# Computed density of states near the Fermi level and formation energy for crystals of space group P3m1 that contain carbon

Calculations with rev-vdW-DF2 in Quantum ESPRESSO 7.5 have now been completed for 13 crystals of space group P3m1 that contain carbon, and the table presents the resulting density of states near the Fermi level and formation energy.

\begin{tabular}{lrr}
\hline
crystal & DOS within 0.2 eV of the Fermi level (states/eV per atom) & formation energy (eV/atom) \\
\hline
Ge2Sn2Pb3C3 & 0.2 & 0.940 \\
Si4GeC3 & 0.2 & 0.027 \\
TaSi3Ge2C2 & 0.2 & 0.150 \\
Ge2SnPb2C & 0.4 & 0.714 \\
Ti2Ge2SnC & 0.6 & 0.152 \\
Si2Pb3C3 & 0.2 & 0.519 \\
NbSi3Ge2C2 & 0.4 & 0.134 \\
ZrGeSnC & 0.6 & 0.384 \\
Si2Ge2SnC & 0.3 & 0.289 \\
ZrSi4Ge2C3 & 0.3 & 0.032 \\
Pb3SeC & 0.4 & 0.472 \\
SnC & 0.2 & 1.184 \\
Zr2Mo3Sn2C3 & 0.7 & 0.451 \\
\hline
\end{tabular}

At the upper end of the range, SnC reaches a formation energy of 1.184 eV/atom. At the lower end stands Si4GeC3, with 0.027 eV/atom. No clear relation between density of states near the Fermi level and formation energy is apparent in this table.